Calculations with MACE-MPA-0 in MACE 0.3.16 supplied the volume per atom and formation energy of the 19 crystals of two elements shown in the table.

\begin{tabular}{lrr}
\hline
crystal & volume per atom (Å³) & formation energy (eV/atom) \\
\hline
Co2Pd (I4/mcm) & 13.687 & 0.4235 \\
SiGe (NiAs type) & 18.379 & 0.3514 \\
Na3N (ReO3 type) & 26.898 & 0.1944 \\
SiGe (P1) & 19.673 & 0.1762 \\
Ni3Pd2 (Immm) & 12.862 & 0.0451 \\
Ni2Cu (P-3m1) & 11.197 & 0.0235 \\
Sb3As (R-3m) & 30.032 & 0.0054 \\
NbMo7 (C2/m) & 16.002 & -0.0466 \\
Mn3Ge (Cu3Au type) & 12.279 & -0.1009 \\
Zr2Zn (I4/mmm) & 20.352 & -0.1993 \\
VPd3 (Cu3Au type) & 14.960 & -0.2341 \\
Al2Fe (P4/mmm) & 15.171 & -0.3055 \\
PdAs2 (Pa-3) & 18.760 & -0.3240 \\
ZrNi (CsCl type) & 16.785 & -0.3547 \\
Mg3P2 (Ia-3) & 21.621 & -0.6808 \\
ZnS (R3m) & 20.230 & -0.8152 \\
RuO3 (P6\_322) & 11.121 & -0.8585 \\
ZrAs (P6\_3/mmc) & 20.522 & -1.1529 \\
SiO2 (P6\_3/mmc) & 17.290 & -2.9704 \\
\hline
\end{tabular}

Knowing the formation energy of one of these crystals gives little indication of its volume per atom. Of all entries, the largest volume per atom belongs to Sb3As (30.032 Å³) and the smallest volume per atom to RuO3 (11.121 Å³).